Crystals that contain silicon compared by maximum zone-centre phonon frequency without LO shift, volume per atom and formation energy

Calculated values of maximum zone-centre phonon frequency without LO shift, volume per atom and formation energy for 14 crystals that contain silicon follow. All runs used MACE-MPA-0 in MACE.

| crystal | structure | max. phonon at Γ, no LO shift (cm⁻¹) | volume per atom (Å³) | formation energy (eV/atom) |
|---|---|---|---|---|
| PtSiGe | half-Heusler | 237.5 | 17.106 | -0.027 |
| Pd2SiGe | Pmc2_1 | 298.0 | 15.522 | -0.491 |
| NiPd3Si4 | R3 | 299.6 | 13.450 | -0.390 |
| SrTaRu2Si2 | P4mm | 330.7 | 19.779 | -0.292 |
| HfSiGe2 | P3m1 | 347.8 | 23.852 | 0.219 |
| Co2Pd3Si10 | I4/mmm | 352.6 | 14.948 | -0.303 |
| Co2NiSi6 | I4/mmm | 366.3 | 13.082 | -0.460 |
| TiPtRu3Si5 | P4mm | 390.4 | 13.248 | -0.514 |
| Si4Ge7Sn | Cm | 396.8 | 23.293 | 0.045 |
| Ti2NiMoSi4 | Pm | 412.9 | 14.058 | -0.483 |
| Ru2SiO | P-6m2 | 427.9 | 12.147 | -0.336 |
| BaSiO3 | cubic perovskite | 481.2 | 11.359 | -2.581 |
| Zr2HfSiO8 | Cmmm | 779.2 | 11.726 | -3.255 |
| Ta2Si3C5 | P3m1 | 782.3 | 11.942 | -0.100 |

Crystals with a larger volume per atom mostly have a lower maximum zone-centre phonon frequency without LO shift. Si4Ge7Sn runs against this: its volume per atom is larger than that of NiPd3Si4 (23.293 Å³ against 13.450 Å³), but its maximum zone-centre phonon frequency without LO shift is higher (396.8 cm⁻¹ against 299.6 cm⁻¹). The tendency also fails for HfSiGe2 and PtSiGe. Although the volume per atom of HfSiGe2 is larger (23.852 Å³ against 17.106 Å³), its maximum zone-centre phonon frequency without LO shift is higher (347.8 cm⁻¹ against 237.5 cm⁻¹ for PtSiGe). For Ru2SiO and Ta2Si3C5, the volume per atom is close (12.147 Å³, 11.942 Å³), while the maximum zone-centre phonon frequency without LO shift is not (427.9 cm⁻¹, 782.3 cm⁻¹). The calculations say nothing about whether all of these crystals can be made. Some have been described only on paper.